Crystals that contain fluorine: effective electron mass, shear modulus, bulk modulus and formation energy

The table lists the effective electron mass, shear modulus, bulk modulus and formation energy of 9 crystals that contain fluorine. All values were calculated with PBE+D3 in SIESTA.

| crystal | structure | electron mass (mₑ) | shear modulus (GPa) | bulk modulus (GPa) | formation energy (eV/atom) |
|---|---|---|---|---|---|
| Rb2CaMgF6 | Fm-3m | 0.486 | 34.5 | 56 | -3.5685 |
| BaCaCl2F2 | R3m | 0.528 | 7.7 | 46 | -3.4365 |
| CsRbF2 | P4/mmm | 0.444 | 11.7 | 24 | -2.9454 |
| CsKF2 | P4/mmm | 0.484 | 12.6 | 27 | -2.9219 |
| CsNaF2 | P4/mmm | 0.531 | 15.0 | 31 | -2.7211 |
| Rb4ClF3 | Pm-3m | 0.479 | 9.9 | 20 | -2.6883 |
| CsAgF2 | P4/mmm | 0.463 | 11.6 | 34 | -1.8384 |
| BiAsF10 | P4/m | 1.153 | 14.1 | 22 | -1.7220 |
| MgZnPF | P-6m2 | 0.284 | 32.6 | 77 | -1.3612 |

Knowing the effective electron mass of a crystal in this table says little about its formation energy. The formation energy is highest for MgZnPF, with -1.3612 eV/atom. It is lowest for Rb2CaMgF6, with -3.5685 eV/atom. Some of these crystals exist only on paper. The calculations do not tell which of them can be made.